Effective electron mass, minimum direct gap, formation energy and effective hole mass across crystals that contain phosphorus

This table holds calculated values of the effective electron mass, minimum direct gap, formation energy and effective hole mass for 7 crystals that contain phosphorus. The calculations were done in GPAW 26.7.0 at the PBEsol level.

| crystal | electron mass (mₑ) | minimum direct gap (eV) | formation energy (eV/atom) | hole mass (mₑ) |
|---|---|---|---|---|
| In8AsP7 (Fmm2) | 0.04 | 0.433 | −0.2194 | 0.1 |
| Al6Sb3As2P (Cm) | 0.12 | 0.415 | −0.2519 | 0.2 |
| GaP (R-3m) | 0.26 | 1.104 | −0.2600 | 0.2 |
| Al6SbAs2P3 (C2) | 0.28 | 1.064 | −0.4236 | 0.3 |
| Mg3P2 (P-3m1) | 0.33 | 1.762 | −0.6537 | 0.3 |
| In2PBr (Pmn2_1) | 0.36 | 1.076 | −0.2630 | 0.4 |
| Sc2In2P3F3 (C2) | 0.21 | 0.441 | −1.6827 | 1.2 |

Crystals with a higher formation energy mostly have a smaller effective hole mass, although this is a tendency rather than a strict rule. Compare In2PBr with Mg3P2. Although the formation energy of In2PBr (−0.2630 eV/atom) is higher than that of Mg3P2 (−0.6537 eV/atom), the effective hole mass of In2PBr (0.4 mₑ) is larger than that of Mg3P2 (0.3 mₑ).